# Table of bulk modulus and elastic constant C44: crystals that contain oxygen

Each of the 11 crystals that contain oxygen below was calculated with PBEsol in VASP, and the table gives the resulting bulk modulus and elastic constant C44.

<table>
<tr><th>crystal</th><th>structure</th><th>bulk modulus (GPa)</th><th>C44 (GPa)</th></tr>
<tr><td>Ba2TiRuO6</td><td>Fm-3m</td><td>193.0</td><td>110</td></tr>
<tr><td>Sc2BiBrO4</td><td>P4/mmm</td><td>101.7</td><td>5</td></tr>
<tr><td>Sr6GeO8</td><td>Fm-3m</td><td>96.4</td><td>53</td></tr>
<tr><td>MnO</td><td>rock salt</td><td>115.9</td><td>62</td></tr>
<tr><td>AgPO3</td><td>Fd-3m</td><td>224.3</td><td>105</td></tr>
<tr><td>Zn2AgBO4</td><td>I-42m</td><td>162.8</td><td>54</td></tr>
<tr><td>SrPd2O6</td><td>P-31m</td><td>96.4</td><td>37</td></tr>
<tr><td>CdP2O6</td><td>P-31m</td><td>179.6</td><td>52</td></tr>
<tr><td>MgIr2O4</td><td>spinel</td><td>180.2</td><td>40</td></tr>
<tr><td>LuScO3</td><td>P3m1</td><td>171.2</td><td>94</td></tr>
<tr><td>LiAlO2</td><td>P4/mmm</td><td>198.5</td><td>189</td></tr>
</table>

A similar elastic constant C44 does not mean a similar bulk modulus: Sr6GeO8 and CdP2O6 have elastic constants C44 of 53 GPa and 52 GPa but bulk moduli of 96.4 GPa and 179.6 GPa. Sorting by elastic constant C44 roughly sorts by bulk modulus as well, in the same direction. This does not hold for MnO against MgIr2O4. With 62 GPa its elastic constant C44 is higher than the 40 GPa of MgIr2O4, but its bulk modulus is lower: 115.9 GPa compared with 180.2 GPa. The tendency also breaks for Zn2AgBO4 and CdP2O6. The elastic constant C44 is higher for Zn2AgBO4 (54 GPa) than for CdP2O6 (52 GPa), yet the bulk modulus is lower for Zn2AgBO4 (162.8 GPa) than for CdP2O6 (179.6 GPa).